Each row is one of 18 films that contain selenium. The band gap, ionisation energy and electron affinity come from calculations with r2SCAN. The program was VASP 6.6.1. The structures were relaxed beforehand with PBEsol.

| crystal | crystal structure | film | band gap (eV) | ionisation energy (eV) | electron affinity (eV) |
|---|---|---|---|---|---|
| SnSeS(110) | I4_1md | 7.9 Å | 1.00 | 6.01 | 5.01 |
| Ca3Mo3Se4O8(001) | – | 8 Å, Se at the surface | 1.16 | 6.00 | 4.84 |
| GeSe2(110) | I-42d | 10.2 Å | 1.67 | 6.33 | 4.67 |
| OsSe2(001) | Pa-3 | 5.9 Å | 0.34 | 4.91 | 4.57 |
| CdHgSeS(11-20) | R3m | 8.5 Å | 1.35 | 5.85 | 4.50 |
| Cd2HgSe2S(100) | Imm2 | 8.5 Å | 1.44 | 5.89 | 4.45 |
| ZnCdHgSe3(11-20) | P3m1 | 10.5 Å | 1.35 | 5.77 | 4.42 |
| CdPbSe2(100) | Pmn2_1 | 6.1 Å | 0.96 | 5.06 | 4.10 |
| Zn3CdHgSe5(100) | Imm2 | 8.2 Å | 1.57 | 5.66 | 4.09 |
| Sn2Sb2Te4Se(010) | Cm | 12.2 Å | 0.39 | 4.41 | 4.02 |
| SnPbTeSe(11-20) | R3m | 8.7 Å | 0.97 | 4.70 | 3.73 |
| MgCdSeS(11-20) | R3m | 8.3 Å | 2.65 | 6.36 | 3.70 |
| Zn3Cd2SeS4(11-20) | R3m | 5.9 Å | 2.42 | 6.10 | 3.68 |
| Sc2TeSeO(11-20) | R3m | 5.5 Å | 1.66 | 5.27 | 3.61 |
| TlBiTeSe(11-20) | R3m | 4.4 Å | 1.46 | 4.92 | 3.46 |
| Mg3Se2S(100) | I-4m2 | 8.3 Å | 3.50 | 6.56 | 3.06 |
| Pb2SeS(11-20) | R-3m | 4.2 Å | 1.95 | 4.98 | 3.03 |
| MgSe(11-20) | wurtzite | 4.2 Å | 3.70 | 6.71 | 3.01 |

Compare the ionisation energy with the band gap. In most cases the crystal whose ionisation energy is higher also has the larger band gap. SnSeS(110) is an exception. Its ionisation energy is higher than that of Pb2SeS(11-20) (6.01 eV against 4.98 eV). Yet its band gap is smaller: 1.00 eV against 1.95 eV. 3 crystals in the table contain magnesium. Their mean ionisation energy is 6.54 eV. The rest average 5.46 eV.